**Ionisation energy, energy above the bulk and mean nearest-neighbour distance across sheets that contain tin**

The following table gives ionisation energy, energy above the bulk and mean nearest-neighbour distance for 16 sheets that contain tin. The values were obtained from r2SCAN+D3(BJ) calculations performed with VASP.

<table>
<tr><th>crystal</th><th>form</th><th>ionisation energy (eV)</th><th>energy above the bulk (J/m²)</th><th>mean nearest-neighbour distance (Å)</th></tr>
<tr><td>SnF4</td><td>single layer</td><td>11.22</td><td>0.47</td><td>1.95</td></tr>
<tr><td>ZrSn2S6</td><td>single layer</td><td>6.97</td><td>0.29</td><td>2.56</td></tr>
<tr><td>ZrSn3S8</td><td>2 layers</td><td>6.96</td><td>0.32</td><td>2.56</td></tr>
<tr><td>HfSn2S6</td><td>single layer</td><td>6.95</td><td>0.29</td><td>2.55</td></tr>
<tr><td>HfSnS4</td><td>single layer</td><td>6.91</td><td>0.30</td><td>2.54</td></tr>
<tr><td>GeSn3S8</td><td>2 layers</td><td>6.91</td><td>0.30</td><td>2.50</td></tr>
<tr><td>ZrSnS4</td><td>single layer</td><td>6.90</td><td>0.30</td><td>2.56</td></tr>
<tr><td>Sn2SeS3</td><td>single layer</td><td>6.50</td><td>0.28</td><td>2.59</td></tr>
<tr><td>SnPbI6</td><td>single layer</td><td>6.45</td><td>0.18</td><td>2.93</td></tr>
<tr><td>Sn2Se3S</td><td>single layer</td><td>6.33</td><td>0.29</td><td>2.64</td></tr>
<tr><td>SnSe2</td><td>3 layers</td><td>6.29</td><td>0.30</td><td>2.71</td></tr>
<tr><td>GeSnSe2S2</td><td>single layer</td><td>6.11</td><td>0.28</td><td>2.51</td></tr>
<tr><td>ZrPtSn2Se8</td><td>single layer</td><td>6.09</td><td>0.30</td><td>2.60</td></tr>
<tr><td>Pt2SnSe4S2</td><td>2 layers</td><td>6.01</td><td>0.33</td><td>2.47</td></tr>
<tr><td>BaSnF4</td><td>single layer</td><td>5.92</td><td>0.29</td><td>2.32</td></tr>
<tr><td>SnO</td><td>4 layers</td><td>4.26</td><td>0.51</td><td>2.21</td></tr>
</table>

The mean nearest-neighbour distance and the ionisation energy of these crystals do not appear to be related in any systematic way. Among the crystals listed, SnF4 has the highest ionisation energy (11.22 eV) and SnO the lowest (4.26 eV).